**Crystals with the cubic Laves structure compared by transverse speed of sound, lattice parameter a and density of states near the Fermi level**

The table lists the transverse speed of sound, lattice parameter a and density of states near the Fermi level of 8 crystals with the cubic Laves structure, calculated with r2SCAN in VASP. The mean atomic mass is not a calculated result but follows from the formula.

<table>
<tr><th>crystal</th><th>transverse speed of sound (km/s)</th><th>a (Å)</th><th>mean atomic mass (u)</th><th>DOS within 0.2 eV of the Fermi level (states/eV per atom)</th></tr>
<tr><td>TaV2</td><td>1.8</td><td>7.1075</td><td>94.28</td><td>1.31</td></tr>
<tr><td>CaPt2</td><td>2.2</td><td>7.6598</td><td>143.41</td><td>0.65</td></tr>
<tr><td>YPt2</td><td>2.4</td><td>7.6505</td><td>159.69</td><td>0.52</td></tr>
<tr><td>YNi2</td><td>2.6</td><td>7.1254</td><td>68.76</td><td>0.49</td></tr>
<tr><td>CaNi2</td><td>2.7</td><td>7.1224</td><td>52.49</td><td>0.86</td></tr>
<tr><td>BaAl2</td><td>2.8</td><td>8.4986</td><td>63.76</td><td>0.52</td></tr>
<tr><td>V2W</td><td>3.0</td><td>6.9683</td><td>95.24</td><td>0.50</td></tr>
<tr><td>SrAl2</td><td>3.5</td><td>8.2558</td><td>47.19</td><td>0.47</td></tr>
</table>

On the whole, entries whose density of states near the Fermi level is higher show a lower transverse speed of sound. Compare CaNi2 and YPt2: CaNi2 has the higher density of states near the Fermi level, 0.86 states/eV per atom against 0.52 states/eV per atom, yet its transverse speed of sound of 2.7 km/s is higher than the 2.4 km/s found for YPt2.

Another exception is BaAl2. Compared with YNi2, it has a higher density of states near the Fermi level, 0.52 states/eV per atom against 0.49 states/eV per atom, yet a transverse speed of sound that is higher, 2.8 km/s against 2.6 km/s. The highest transverse speed of sound in the table belongs to SrAl2 (3.5 km/s), the lowest to TaV2 (1.8 km/s).